### Substitution energy, maximum gap near the Fermi level and change in volume per atom of point defects in crystals that contain zinc

The table lists substitution energy, maximum gap near the Fermi level and change in volume per atom for 6 point defects in crystals that contain zinc. All values were calculated with PBE in VASP.

\begin{tabular}{lrrrrr}
\hline
crystal & crystal structure & defect & substitution energy (eV) & max. gap near the Fermi level (eV) & change in volume (\%) \\
\hline
MgZn2O3 & Imm2 & Al-doped, cell of 30 atoms & -2.7 & 1.5 & -0.138 \\
ZnTe & zinc blende & Hg-doped, cell of 32 atoms & 0.7 & 0.9 & 1.409 \\
ZnO & rock salt & Sb-doped, cell of 54 atoms & 2.5 & 0.6 & 2.990 \\
Cu2ZnSnS4 & I-4 & Ga-doped, cell of 32 atoms & -0.7 & 0.4 & -1.721 \\
MgZn4CdO6 & P3m1 & Al-doped, cell of 36 atoms & -3.2 & 0.3 & -0.490 \\
Zn2CdO3 & P3m1 & Al-doped, cell of 24 atoms & -4.7 & 0.3 & -3.612 \\
\hline
\end{tabular}

Change in volume per atom and substitution energy tend to rise together. A larger change in volume per atom usually comes with a higher substitution energy. Against the trend, Al-doped MgZn2O3 has a larger change in volume per atom than Ga-doped Cu2ZnSnS4, -0.138 % against -1.721 %, and a substitution energy that is lower, -2.7 eV against -0.7 eV. 2.990 % for Sb-doped ZnO is the largest change in volume per atom listed. The smallest is -3.612 %, for Al-doped Zn2CdO3. For these energies, the defects carry no charge and atoms are exchanged with the pure elements.